# Mean nearest-neighbour distance and density of crystals that contain iridium

This entry gives mean nearest-neighbour distance and density for 11 crystals that contain iridium. The values come from r2SCAN calculations in the unnamed code.

```
crystal	mean nearest-neighbour distance (Å)	density (g/cm³)
Co4IrSi10 (C2/m)	2.3021	6.025
NiIr2RuSi8 (Cmmm)	2.3826	7.289
Co3Ni3Ir (R3m)	2.4697	11.306
Hf4Ti3IrSi8 (Pm)	2.5191	8.445
Al4NiIr2Ru (Pmmm)	2.5512	10.430
Ti3Al3CoIr2Ru3 (Imm2)	2.5796	9.875
Ti2Al2RhIrRu2 (I4mm)	2.6095	9.629
Ti2Co3PtIr2 (C2/m)	2.6181	13.586
CuIrMo2 (P4mm)	2.6325	12.918
ThIr5 (P6/mmm)	2.7200	18.750
LaIr5 (P6/mmm)	2.7228	17.109
```

The density of ThIr5 is 18.750 g/cm³, the highest here. The density of Co4IrSi10 is 6.025 g/cm³, the lowest here. There is a tendency here. Crystals with a larger mean nearest-neighbour distance usually have a higher density. An example that breaks the trend is Ti2Al2RhIrRu2, whose mean nearest-neighbour distance of 2.6095 Å is larger than the 2.4697 Å of Co3Ni3Ir, but whose density of 9.629 g/cm³ is lower than the 11.306 g/cm³ of Co3Ni3Ir. Crystals that contain silicon number 3. On average their density is 7.253 g/cm³. For the remaining crystals it is 12.950 g/cm³.